For 9 point defects in crystals that contain caesium, the table gives the maximum atomic spin moment, defect formation energy and gap between filled and empty levels as calculated with PBE in VASP.

| crystal | crystal structure | defect | max. spin moment of an atom (μB) | defect formation energy (eV) | gap between filled and empty levels (eV) |
|---|---|---|---|---|---|
| Cs2Se5 | P2_12_12_1 | Cs vacancy (9-fold site), cell of 27 atoms | 0.129 | 2.9 | 0.000 |
| CsHF2 | I4/mcm | H vacancy, cell of 31 atoms | 0.446 | 3.6 | 1.582 |
| Cs2O | R-3m | Cs vacancy, cell of 35 atoms | 0.140 | 0.3 | 0.000 |
| Cs2HfI6 | Fm-3m | Cs vacancy, cell of 35 atoms | 0.027 | 4.0 | 0.000 |
| CsGaS2 | C2/c | Ga vacancy, cell of 31 atoms | 0.228 | 4.0 | 0.038 |
| Cs3ScV2O8 | P-3m1 | Cs vacancy (12-fold site), cell of 27 atoms | 0.084 | 4.1 | 0.000 |
| Cs2HgO2 | I4/mmm | Cs vacancy, −2% biaxial strain in the (001) plane, cell of 24 atoms | 0.091 | 2.9 | 0.000 |
| CsRbCl2O6 | R3m | Cl vacancy (site 1 of 2), cell of 29 atoms | 0.334 | 1.3 | 1.193 |
| Cs2CdFeC6N6 | Fm-3m | N vacancy, cell of 31 atoms | 0.375 | 4.7 | 0.000 |

As a tendency, crystals whose gap between filled and empty levels is larger also have a larger maximum atomic spin moment. The tendency does not hold for the Ga vacancy in CsGaS2 and the N vacancy in Cs2CdFeC6N6: the gap between filled and empty levels of the Ga vacancy in CsGaS2 is larger (0.038 eV against 0.000 eV), but its maximum atomic spin moment, 0.228 μB, is smaller than that of the N vacancy in Cs2CdFeC6N6, 0.375 μB.

Each defect is neutral, and its energy refers to exchange of atoms with the pure elements.